Calculated formation energy, density and density of states near the Fermi level across crystals of three elements

VASP was used to compute the formation energy, density and density of states near the Fermi level of 12 crystals of three elements with SCAN. The table collects the results.

| crystal | structure | formation energy (eV/atom) | density (g/cm³) | DOS within 0.2 eV of the Fermi level (states/eV per atom) |
|---|---|---|---|---|
| TaW2N3 | R32 | −0.5097 | 15.95 | 0.44 |
| ZrNi2Sn | P6_3/mmc | −0.5980 | 8.67 | 0.64 |
| PtSiGe | half-Heusler | −0.0611 | 9.94 | 0.39 |
| MgGeAs2 | P3m1 | −0.1993 | 4.08 | 0.19 |
| KGaHg2 | F-43m | −0.0234 | 8.21 | 0.44 |
| TiV2N | P4/nmm | −1.0174 | 5.89 | 0.75 |
| CdCo2Ge | Heusler | 0.2248 | 9.45 | 0.65 |
| Hf3TiN4 | P4/mmm | −1.9605 | 12.09 | 0.34 |
| Pd6SiGe2 | P-6 | −0.6528 | 10.24 | 0.20 |
| AgAu2Sn | F-43m | 0.0081 | 13.78 | 0.26 |
| Li2AgSb | Heusler | −0.4280 | 5.92 | 0.28 |
| Ni2RuGe | Heusler | 0.1006 | 10.10 | 1.04 |

At the top for density of states near the Fermi level stands Ni2RuGe, with 1.04 states/eV per atom. At the bottom stands MgGeAs2, with 0.19 states/eV per atom. The formation energy and the density of states near the Fermi level show no clear link in this table.